### Point defects in crystals that contain germanium: calculated defect formation energy and maximum shift of a host atom

The table below lists the defect formation energy and maximum shift of a host atom of 7 point defects in crystals that contain germanium, all of which were calculated with MACE-MPA-0 in MACE 0.3.16.

| crystal | crystal structure | defect | defect formation energy (eV) | max. shift of a host atom (Å) |
|---|---|---|---|---|
| Si2Ge3Sn | P3m1 | Ge-on-Sn antisite, cell of 24 atoms | −0.20 | 0.14 |
| SiGe | C2/m | Li interstitial, cell of 33 atoms | −0.01 | 0.09 |
| Si4Ge3 | R3m | Si-on-Ge antisite (site 3 of 6), cell of 42 atoms | 0.05 | 0.05 |
| NiPd2IrGe2 | P-4m2 | Pd vacancy, cell of 23 atoms | 1.05 | 0.14 |
| GeSb4Te7 | P-3m1 | Te interstitial, cell of 37 atoms | 1.27 | 1.00 |
| Si3Ge5 | P-42m | Ge vacancy (next to 4 Ge), −1% biaxial strain in the (001) plane, cell of 31 atoms | 2.07 | 0.33 |
| Si11Ge | P3m1 | Ge interstitial, cell of 49 atoms | 2.99 | 1.48 |

The maximum shift of a host atom spans a range from 0.05 Å for the Si-on-Ge antisite in Si4Ge3 up to 1.48 Å for the Ge interstitial in Si11Ge. The defect formation energy and the maximum shift of a host atom broadly rise together: crystals whose defect formation energy is higher usually also have a larger maximum shift of a host atom. Not all crystals follow the trend, as the Si-on-Ge antisite in Si4Ge3 and the Ge-on-Sn antisite in Si2Ge3Sn show. The defect formation energy is higher for the Si-on-Ge antisite in Si4Ge3 (0.05 eV versus −0.20 eV), but the maximum shift of a host atom of the Si-on-Ge antisite in Si4Ge3, 0.05 Å, is smaller than that of the Ge-on-Sn antisite in Si2Ge3Sn, 0.14 Å.